# Change in volume per atom and gap between filled and empty levels for a set of point defects in crystals that contain tantalum

For this exercise we computed the change in volume per atom and gap between filled and empty levels of 7 point defects in crystals that contain tantalum with r2SCAN, using the unnamed code, and collected the results in the following table.

```
crystal    crystal structure                      defect  change in volume (%)  gap between filled and empty levels (eV)
LaTaO4                Cmc2_1  Nb-doped, cell of 24 atoms                 -0.02                                       3.7
Li2TaNbO6                 R3  Mo-doped, cell of 40 atoms                 -0.45                                       0.0
Ta2O5                   Cmmm                       10% H                 -0.19                                       0.0
Y2TaNbO8                  C2   N-doped, cell of 24 atoms                  0.68                                       1.2
Ba4Ta2O9              P6_3/m  Nb-doped, cell of 30 atoms                  0.00                                       4.4
K3TaO8                 I-42m  Ti-doped, cell of 48 atoms                 -0.47                                       0.1
KLiTaNbO6                 R3  Sr-doped, cell of 40 atoms                 -0.74                                       0.0
```

On the whole, the change in volume per atom rises along with the gap between filled and empty levels: where the gap between filled and empty levels is larger, the change in volume per atom is usually larger too. Not every pair follows the trend. Compare Ti-doped K3TaO8 and Ta2O5 with 10% H: the gap between filled and empty levels is 0.1 eV for Ti-doped K3TaO8 and 0.0 eV for Ta2O5 with 10% H, while the change in volume per atom is -0.47 % and -0.19 %, so here the change in volume per atom is smaller for the crystal whose gap between filled and empty levels is larger. The change in volume per atom is largest for N-doped Y2TaNbO8, at 0.68 %, and smallest for Sr-doped KLiTaNbO6, at -0.74 %.